For 19 crystals of two elements, the density and volume per atom were calculated with r2SCAN using VASP 6.6.1 and are given below. Only the chemical formula is needed for the mean atomic mass, so it is not a result of the calculations.

\begin{tabular}{lrrrr}
\hline
crystal & structure & density (g/cm³) & volume per atom (Å³) & mean atomic mass (u) \\
\hline
SiC & wurtzite & 3.2 & 10.3 & 20.0 \\
Si3N4 & Fd-3m & 4.0 & 8.2 & 20.0 \\
InSe2 & rutile & 5.4 & 27.9 & 90.9 \\
Ge2Sn & P-3m1 & 5.4 & 26.9 & 88.0 \\
RuS3 & Cu3Au type & 5.5 & 15.0 & 49.3 \\
SnAs & rock salt & 6.8 & 23.8 & 96.8 \\
MoTe2 & P2\_1/m & 7.1 & 27.5 & 117.0 \\
CdO2 & P6/mmm & 7.1 & 11.2 & 48.1 \\
HgTe & Imm2 & 7.7 & 35.5 & 164.1 \\
RuSi & P2\_13 & 8.2 & 13.1 & 64.6 \\
Ti3Au & I4/mmm & 8.5 & 16.7 & 85.1 \\
PdSn & Pnma & 9.6 & 19.5 & 112.6 \\
HgTe & rock salt & 9.6 & 28.4 & 164.1 \\
PtSb & NiAs type & 12.6 & 20.9 & 158.4 \\
LiOs & rock salt & 13.7 & 12.0 & 98.6 \\
HfRu & CsCl type & 13.8 & 16.8 & 139.8 \\
Ta3Br & Cu3Au type & 13.9 & 18.6 & 155.7 \\
Ta3Si & P4\_2/n & 14.1 & 16.8 & 142.7 \\
Ta2N & rutile & 15.3 & 13.6 & 125.3 \\
\hline
\end{tabular}

As a tendency, the mean atomic mass is higher for the crystals with a larger volume per atom. InSe2 and Ta3Si run against this tendency. The volume per atom is 27.9 Å³ for InSe2 and 16.8 Å³ for Ta3Si, but the mean atomic mass of InSe2, 90.9 u, is lower than that of Ta3Si, 142.7 u. Averaged over the 3 crystals that contain tellurium, the volume per atom is 30.5 Å³, compared with 17.0 Å³ for the rest. InSe2 and HgTe (rock salt) have almost the same volume per atom (27.9 Å³ and 28.4 Å³) but clearly different mean atomic mass (90.9 u and 164.1 u).